### Crystals that contain zinc and their band gap, formation energy, mean nearest-neighbour distance and density

Here we collect 17 crystals that contain zinc. For each one the table gives the band gap, formation energy, mean nearest-neighbour distance and density, calculated with PBEsol using the unnamed code.

```
crystal        structure  band gap (eV)  formation energy (eV/atom)  mean nearest-neighbour distance (Å)  density (g/cm³)
Zr3Zn2Ag3           Pmm2           0.00                      -0.027                                 2.83            8.401
Mg3ZnCd2Te6         P31m           1.30                      -0.600                                 2.72            4.783
ZnHg2Te3              C2           0.29                      -0.161                                 2.68            8.270
Mg2Zn3Te5            R3m           1.36                      -0.552                                 2.67            4.890
CaZn3Ga             I4mm           0.00                      -0.296                                 2.62            5.559
Zn5PbTe3Se3         P3m1           0.00                      -0.430                                 2.55            5.891
MgZnCd2Se4           I-4           1.13                      -0.749                                 2.51            5.021
VZnNi               Imm2           0.00                      -0.079                                 2.50            8.084
Zn2TeSe               Cm           1.00                      -0.519                                 2.49            5.597
Ca3Zn2CdSe3S3       P31m           1.53                      -1.232                                 2.47            3.542
LaZnNi2Si           I4mm           0.00                      -0.543                                 2.46            7.098
ZnFeCo2          Heusler           0.00                      -0.043                                 2.43            9.001
MgZnSeS               Cc           2.21                      -1.019                                 2.39            3.710
Zn3SiGe2P6            C2           0.32                      -0.218                                 2.30            3.976
Zr2TiZn3N6          P31m           1.73                      -0.979                                 2.00            6.109
SrTaZnO4            I4mm           0.00                      -2.333                                 2.00            6.826
MgZn3C4N8           R-3m           1.92                      -0.188                                 1.47            3.736
```

CaZn3Ga and Zn2TeSe almost match in density, at 5.559 g/cm³ and 5.597 g/cm³, but differ clearly in band gap, at 0.00 eV and 1.00 eV. Crystals with a higher density tend to have a smaller band gap, though not in every case. Not every pair follows this. For Zr2TiZn3N6 the density is 6.109 g/cm³ and the band gap is 1.73 eV. For Zn3SiGe2P6 they are 3.976 g/cm³ and 0.32 eV. So the higher density here comes with the larger band gap. Compared with measurements, band gaps from PBEsol are usually too small.